Density of states near the Fermi level, defect formation energy and maximum shift of a host atom across point defects in crystals that contain silicon

Here are 13 point defects in crystals that contain silicon with their density of states near the Fermi level, defect formation energy and maximum shift of a host atom. The values come from r2SCAN calculations run in the unnamed code.

```
crystal	crystal structure	defect	DOS within 0.4 eV of the Fermi level (states/eV per atom)	defect formation energy (eV)	max. shift of a host atom (Å)
Si2GeSnC2	P3m1	Ge vacancy (site 2 of 2), cell of 47 atoms	0.1	-0.53	1.870
Si4GeC2	R3m	H interstitial, cell of 43 atoms	0.1	0.49	0.146
Si3GeSnC3	P3m1	Ge-on-Si antisite (site 3 of 3), cell of 32 atoms	0.1	0.86	0.078
Si2Ge7Sn5	R3m	Ge vacancy (site 4 of 7), cell of 41 atoms	0.2	1.30	0.922
Nb2Si3C5	Imm2	Si vacancy (site 2 of 2), cell of 29 atoms	0.3	1.42	0.320
ZrTiSi4	Amm2	Si vacancy (site 3 of 4), cell of 29 atoms	0.3	1.48	0.061
SiGeSn	P3m1	Si vacancy (next to 3 Si and 1 Sn), cell of 23 atoms	0.2	1.78	2.019
Th2SiGe	Pmc2_1	Ge interstitial, cell of 33 atoms	0.6	1.97	0.563
ZrSi2	Cmcm	B interstitial, cell of 31 atoms	0.3	2.61	0.270
Si3Ge6Sn	R3m	Ge vacancy (site 4 of 6), cell of 29 atoms	0.2	3.08	0.306
Co2NiSi6	Immm	Si-on-Co antisite, cell of 36 atoms	0.2	3.27	0.144
Ti2MoSi6	C222	Mo vacancy, cell of 35 atoms	0.3	4.17	0.120
ZrTaIr2Si2	Pmn2_1	Zr vacancy, cell of 23 atoms	0.5	4.18	0.212
```

The Zr vacancy in ZrTaIr2Si2 has the highest defect formation energy in the table (4.18 eV), and the Ge vacancy in Si2GeSnC2 has the lowest defect formation energy (−0.53 eV). There is a general tendency for the defect formation energy to be higher where the density of states near the Fermi level is higher, with some exceptions. The Si vacancy in Nb2Si3C5 doesn't fit that tendency. Its density of states near the Fermi level is higher than that of the Ge vacancy in Si3Ge6Sn (0.3 states/eV per atom against 0.2 states/eV per atom), yet its defect formation energy is lower (1.42 eV against 3.08 eV). A further case is the Si vacancy in ZrTiSi4 versus the Si-on-Co antisite in Co2NiSi6: with 0.3 states/eV per atom against 0.2 states/eV per atom, the Si vacancy in ZrTiSi4 has a higher density of states near the Fermi level, but with 1.48 eV against 3.27 eV, its defect formation energy is lower. The mean defect formation energy is 0.56 eV among the 4 crystals that contain carbon and 2.65 eV among the remaining ones. Note on the defects: they are neutral, and the reference for added or removed atoms is the pure elements.